A comparison of volume per atom and density among crystals of space group I4/mcm

Using SevenNet-0 calculations run in SevenNet, the volume per atom and density were determined for 8 crystals of space group I4/mcm. The results are shown below. Unlike the other columns, the mean atomic mass does not come from the calculations. It is fixed by the formula of each crystal.

| crystal | volume per atom (Å³) | density (g/cm³) | mean atomic mass (u) |
|---|---|---|---|
| CdPbS2 | 23.4 | 6.79 | 95.9 |
| InS | 26.1 | 4.67 | 73.4 |
| Ba3TiO5 | 18.4 | 5.42 | 60.0 |
| CsAgF3 | 19.0 | 5.20 | 59.6 |
| Co2B | 8.7 | 8.20 | 42.9 |
| LaAlO3 | 11.1 | 6.38 | 42.8 |
| YAlO3 | 10.3 | 5.26 | 32.8 |
| ScAlO3 | 9.7 | 4.10 | 24.0 |

The two ends of the range in volume per atom are marked by InS, with 26.1 Å³, and by Co2B, with 8.7 Å³. The volume per atom and the mean atomic mass broadly rise together. Where the volume per atom is larger, the mean atomic mass is usually higher too. Comparing YAlO3 with Co2B shows a departure from the tendency: YAlO3 has the larger volume per atom (10.3 Å³ versus 8.7 Å³) but the lower mean atomic mass (32.8 u versus 42.9 u). Separating the table into the 3 crystals that contain aluminium and the rest gives mean values of the volume per atom of 10.4 Å³ and 19.1 Å³ respectively.